All values in this table were calculated with r2SCAN, using VASP. It covers the net spin moment per atom and work function of 14 films with (100) faces. Structural relaxation had been done separately, with PBE.

| crystal | crystal structure | film | net moment per atom (μB) | work function (eV) |
|---|---|---|---|---|
| YMnAs2(100) | P4/nmm | 7.7 Å | 0.645 | 4.0 |
| Co2Cu4Ag(100) | C2/m | 10.5 Å | 0.528 | 4.6 |
| NbVO4(100) | I-4m2 | 5.8 Å | 0.271 | 4.2 |
| MnGaGe(100) | P4/nmm | 3.9 Å | 1.306 | 4.4 |
| Ni3Pd2(100) | C2/m | 11.2 Å | 0.630 | 4.6 |
| CaMnBi2(100) | P4/nmm | 9.1 Å | 0.994 | 3.8 |
| Fe2Ni2Pd(100) | – | 7 Å, Pd at the surface | 1.568 | 4.4 |
| LiFeAs(100) | P4/nmm | 3.8 Å | 0.850 | 4.4 |
| MnAlGe(100) | – | 10 Å, Mn at the surface | 0.937 | 4.6 |
| Fe2Ni3(100) | – | 7 Å, Ni at the surface | 1.621 | 4.5 |
| MnFeNi2(100) | I-4m2 | 7.1 Å | 2.092 | 4.2 |
| TiWO4(100) | Imm2 | 4.0 Å | 0.335 | 3.7 |
| Ni4Pt3(100) | C2/m | 16.0 Å | 0.631 | 5.1 |
| CeAsS(100) | P4/nmm | 3.9 Å | 0.296 | 4.6 |

Across these crystals, the net spin moment per atom gave no useful indication of the work function. Averaged over the 4 crystals that contain iron, the net spin moment per atom was 1.533 μB. For the rest it was 0.657 μB. The upper end of the net spin moment per atom range was 2.092 μB, for MnFeNi2(100). The lower end was 0.271 μB, for NbVO4(100).